## Table of Young's modulus, minimum optical phonon frequency and maximum zone-centre phonon frequency without LO shift for crystals of space group Imm2

For 10 crystals of space group Imm2, Young's modulus, minimum optical phonon frequency and maximum zone-centre phonon frequency without LO shift were calculated with PET-OMAD-S using UPET 0.3.1 and are tabulated below.

| crystal | Young's modulus (GPa) | min. optical phonon at Γ (cm⁻¹) | max. phonon at Γ, no LO shift (cm⁻¹) |
|---|---|---|---|
| MgCdHgTe3 | 28 | 19 | 252 |
| MgCd4Te3Se2 | 37 | 28 | 277 |
| In5SbAs4 | 61 | 39 | 217 |
| Al2Ga3SbAs4 | 87 | 53 | 367 |
| AlGaInAs3 | 78 | 54 | 353 |
| HfTaWC3 | 358 | 62 | 671 |
| Al3SbAsP | 84 | 70 | 397 |
| Al3AsP2 | 102 | 102 | 428 |
| Nb6AsP5 | 232 | 118 | 391 |
| Ti2NbCN2 | 402 | 195 | 683 |

Ti2NbCN2 has the highest Young's modulus (402 GPa), MgCdHgTe3 the lowest Young's modulus (28 GPa). Where the maximum zone-centre phonon frequency without LO shift is higher, the Young's modulus is mostly higher as well. MgCdHgTe3 is an exception: its maximum zone-centre phonon frequency without LO shift is higher than that of In5SbAs4 (252 cm⁻¹ against 217 cm⁻¹), yet its Young's modulus is lower (28 GPa against 61 GPa).